For 10 crystals of space group Pm, the table gives the effective electron mass and minimum direct gap. These values come from calculations with PBEsol, carried out in VASP.

<table>
<tr><th>crystal</th><th>electron mass (mₑ)</th><th>minimum direct gap (eV)</th></tr>
<tr><td>Sc3BN4</td><td>0.88</td><td>0.94</td></tr>
<tr><td>ScAlB2N4</td><td>0.88</td><td>2.38</td></tr>
<tr><td>ZrSi4GeN8</td><td>0.73</td><td>2.63</td></tr>
<tr><td>ZrSn2N4</td><td>0.24</td><td>0.75</td></tr>
<tr><td>Ga3AlN4</td><td>0.21</td><td>2.38</td></tr>
<tr><td>ZnGa2In2CdO8</td><td>0.17</td><td>0.86</td></tr>
<tr><td>ZnAl2SnN4</td><td>0.17</td><td>0.78</td></tr>
<tr><td>Mg2Zn2TeSe3</td><td>0.13</td><td>1.37</td></tr>
<tr><td>YGaIn2N4</td><td>0.12</td><td>0.74</td></tr>
<tr><td>MgHgSe2</td><td>0.07</td><td>0.43</td></tr>
</table>

As a rule, though not a strict one, the crystals with a larger effective electron mass are also those with a larger minimum direct gap. ZrSn2N4 does not fit this tendency: its effective electron mass is larger than that of Mg2Zn2TeSe3 (0.24 mₑ against 0.13 mₑ), yet its minimum direct gap is smaller (0.75 eV against 1.37 eV). If we separate out the 7 crystals that contain nitrogen, their mean effective electron mass is 0.46 mₑ, against 0.12 mₑ for the rest.